Electron affinity, minimum direct gap and ionisation energy of films that contain sulfur

Listed here are 12 films that contain sulfur together with their electron affinity, minimum direct gap and ionisation energy, each obtained from a PBEsol calculation in VASP 6.6.1. Atomic positions and cells were taken from a prior relaxation with PBE.

| crystal | crystal structure | film | electron affinity (eV) | minimum direct gap (eV) | ionisation energy (eV) |
|---|---|---|---|---|---|
| ZnSO4(100) | I-4 | 5.0 Å | 4.0 | 4.295 | 8.249 |
| GaInS3(010) | Cm | 5.8 Å | 4.4 | 1.940 | 6.236 |
| AlCuS2(110) | I-42d | 3.8 Å | 3.4 | 2.777 | 5.960 |
| Na3AsS4(001) | P-42_1c | 14.4 Å | 4.2 | 1.676 | 5.926 |
| ZnCd2SeS2(11-20) | P3m1 | 8.3 Å | 4.3 | 1.611 | 5.902 |
| NaLiAl2S4(11-20) | P3m1 | 9.6 Å | 3.5 | 2.257 | 5.795 |
| Cd3Te2S(100) | I-4m2 | 9.1 Å | 4.3 | 1.108 | 5.389 |
| Rh2S3(0001) | R-3c | 10.6 Å | 4.9 | 0.490 | 5.264 |
| Pb6SeS5(10-10) | P-3m1 | 3.7 Å | 3.7 | 0.982 | 4.571 |
| Sn2Pb3S5(010) | C2/m | 8.4 Å | 3.5 | 1.183 | 4.571 |
| KYS2(11-20) | R-3m | 6.1 Å | 2.5 | 1.768 | 4.299 |
| NaS(10-10) | P-62m | 11.1 Å | 3.6 | 1.039 | 3.782 |

The ionisation energy and the minimum direct gap move largely in step, and a larger minimum direct gap is found mostly among the crystals whose ionisation energy is higher. Not every pair follows it, however. For Cd3Te2S(100) the ionisation energy is 5.389 eV and for KYS2(11-20) it is 4.299 eV, so Cd3Te2S(100) has the higher ionisation energy, but its minimum direct gap of 1.108 eV is smaller than the 1.768 eV found for KYS2(11-20).